**Calculated densities of states near the Fermi level of crystals that contain chromium**

Set: 13 crystals that contain chromium. Quantities: densities of states near the Fermi level. Source: r2SCAN calculations in VASP. Structures come from an earlier relaxation with PBEsol. The mean atomic mass was not computed in these runs. It is set by the composition.

```
crystal,mean atomic mass (u),DOS within 0.2 eV of the Fermi level (states/eV per atom)
ScCrH2 (Pmmm),25,0.29
Cr3AlB4 (Pmmm),28,0.41
VCrN2 (P4/mmm),33,0.86
ZnCr4SiC2 (P-6m2),41,0.59
Sr2CrCuO4 (P4/mmm),44,0.31
Cr4GaInC2 (P-6m2),52,0.81
HfTiCrN3 (Imm2),53,0.30
Ta2V2CrN5 (P3m1),59,0.23
TaCrMo2N4 (P-6m2),60,0.46
Cr4GaTlC2 (P-6m2),63,0.89
Hf2TiCrN4 (Pmm2),64,0.36
CrCd2Ge2 (Imm2),84,0.29
BaCrSb2 (I4/mmm),108,0.66
```

No clear trend links the density of states near the Fermi level to the mean atomic mass here. Of all entries, Cr4GaTlC2 shows the highest density of states near the Fermi level, 0.89 states/eV per atom. At the other end is Ta2V2CrN5, with 0.23 states/eV per atom.